Below are the calculated density of states near the Fermi level and Fermi velocity of 12 crystals of space group P3m1. The calculations used PBE as implemented in GPAW 26.7.0. Structural relaxation was carried out in advance with PBEsol, and the values were calculated for those structures. The mean atomic mass is not a result of the calculations, but follows directly from the chemical formula.

| crystal | mean atomic mass (u) | DOS within 0.2 eV of the Fermi level (states/eV per atom) | mean Fermi velocity (×10⁵ m/s) |
|---|---|---|---|
| TaWC | 125.6 | 0.326 | 6.74 |
| BeGeBi2 | 124.9 | 0.175 | 5.18 |
| HgBiS2 | 118.4 | 0.546 | 3.15 |
| GaAuSe2 | 106.2 | 0.287 | 2.99 |
| CoCuPt | 105.9 | 0.915 | 3.74 |
| HfWCN | 97.1 | 0.350 | 4.08 |
| CrCuTeSe | 80.5 | 0.231 | 3.28 |
| TiTaC | 80.3 | 0.971 | 2.66 |
| TaMoN2 | 76.2 | 0.642 | 2.85 |
| Ni2PI | 68.8 | 0.988 | 2.52 |
| MnCrTeS | 66.6 | 0.537 | 2.65 |
| TiMoN2 | 43.0 | 0.423 | 2.46 |

In Fermi velocity, the table spans from TiMoN2, at 2.46 ×10⁵ m/s, up to TaWC, at 6.74 ×10⁵ m/s. Crystals with a higher Fermi velocity tend to have a higher mean atomic mass as well, though not in every case. The tendency does not hold for HfWCN and HgBiS2. Although the Fermi velocity of HfWCN is higher (4.08 ×10⁵ m/s compared with 3.15 ×10⁵ m/s), its mean atomic mass of 97.1 u is lower than the 118.4 u of HgBiS2. The 3 crystals that contain carbon have a mean Fermi velocity of 4.49 ×10⁵ m/s, compared with 3.20 ×10⁵ m/s for the others.